# Computed ionisation energy and band gap for films with (11-20) faces

The table below lists the ionisation energy and band gap of 7 films with (11-20) faces, calculated with PBEsol in PySCF 2.15.1. Structural relaxation preceded the calculations and was carried out with r2SCAN.

```
crystal            crystal structure   film  ionisation energy (eV)  band gap (eV)
InAgSe2(11-20)                  R-3m  3.9 Å                    5.94            2.4
ZnPbS2(11-20)                    R3m  5.8 Å                    5.38            1.7
KInS2(11-20)                    R-3m  7.9 Å                    5.10            2.3
GaHgSbTe(11-20)                  R3m  8.9 Å                    4.79            0.8
In5Sb3As2(11-20)                 R3m  9.0 Å                    4.61            0.7
InBSb2(11-20)                   P3m1  8.1 Å                    4.43            0.2
SnPb4Se3S2(11-20)               R-3m  8.5 Å                    4.41            0.9
```

Of the crystals listed, InAgSe2(11-20) has the largest band gap, at 2.4 eV, and InBSb2(11-20) has the smallest, at 0.2 eV. A larger band gap tends to go with a higher ionisation energy, although the relation is not strict.

Compared with In5Sb3As2(11-20), SnPb4Se3S2(11-20) has a larger band gap (0.9 eV versus 0.7 eV) but a lower ionisation energy (4.41 eV versus 4.61 eV), contrary to the general pattern. The 3 crystals that contain antimony have a mean band gap of 0.6 eV, compared with 1.8 eV for the rest.